### Calculated c-axis thermal expansion coefficient at 300 K, heat capacity at 300 K, elastic constant C13 and Debye temperature across crystals of two elements

Listed below are 6 crystals of two elements, each with its c-axis thermal expansion coefficient at 300 K, heat capacity at 300 K, elastic constant C13 and Debye temperature as calculated with r2SCAN in VASP 6.6.1.

\begin{tabular}{lrrrrr}
\hline
crystal & structure & c-axis thermal expansion coefficient at 300 K (×10⁻⁶/K) & isobaric heat capacity at 300 K (J/(K·mol of atoms)) & C13 (GPa) & elastic Debye temperature (K) \\
\hline
MoSi2 & P6\_222 & 5.38 & 21 & 130.1 & 706.9 \\
MoP & WC type & 4.79 & 21 & 152.6 & 607.3 \\
TiO2 & I4\_1/amd & 7.02 & 18 & 150.7 & 600.8 \\
Al2Cu & I4/mcm & 20.31 & 24 & 68.7 & 427.4 \\
InP & wurtzite & 4.60 & 23 & 36.0 & 303.6 \\
GaSb & wurtzite & 7.16 & 24 & 21.3 & 264.7 \\
\hline
\end{tabular}

Across the table, the elastic constant C13 is highest for MoP (152.6 GPa) and lowest for GaSb (21.3 GPa). Crystals with a higher elastic constant C13 mostly have a higher Debye temperature as well. For MoP, the elastic constant C13 of 152.6 GPa exceeds the 130.1 GPa of MoSi2, yet its Debye temperature is lower, 607.3 K against 706.9 K, contrary to the trend.